### Computed effective electron mass, volume per atom and band gap for crystals of 5 elements

The table below lists effective electron mass, volume per atom and band gap for 13 crystals of 5 elements, calculated with PBE in VASP. Mean atomic mass is fixed by composition and is listed for reference, not as a result.

```
crystal,electron mass (mₑ),volume per atom (Å³),band gap (eV),mean atomic mass (u)
CsK2ScV2O8 (P-3m1),1.305,16.72,3.059,35
Ba2Sr2Zr3HfO12 (P-1),0.600,14.58,3.479,55
LaYAlGaO6 (R3),0.571,11.37,4.522,42
Ba3ZrHfSnO9 (Amm2),0.562,14.89,3.429,63
Cs4Na3LiSi2O8 (P1),0.417,18.25,3.296,44
BaSr2MgGe2O8 (P-3m1),0.381,14.42,3.701,44
HfSi3GeSnN8 (Pm),0.371,12.88,1.974,40
Si3GeSnPbN8 (Pm),0.348,12.90,1.074,42
CdSiGeSnO7 (P1),0.291,12.93,2.104,40
Mg2Zn2GeSn3O12 (R3),0.237,11.40,1.948,40
YScAlIn2N5 (Imm2),0.214,12.25,1.505,46
MgZnCd2Sn4O12 (R3),0.190,12.65,1.339,49
ZnCd3Te2SeS (Pmm2),0.062,30.25,0.454,96
```

Of all entries, LaYAlGaO6 has the largest band gap, at 4.522 eV. ZnCd3Te2SeS has the smallest, at 0.454 eV. There is a positive tendency between band gap and effective electron mass. Where the band gap is larger, the effective electron mass is mostly larger too. The tendency breaks for BaSr2MgGe2O8 and CsK2ScV2O8. Although the band gap of BaSr2MgGe2O8 (3.701 eV) is larger than that of CsK2ScV2O8 (3.059 eV), the effective electron mass of BaSr2MgGe2O8 (0.381 mₑ) is smaller than that of CsK2ScV2O8 (1.305 mₑ). Mean band gap: 2.986 eV for the 9 crystals that contain oxygen, 1.252 eV for the remaining ones.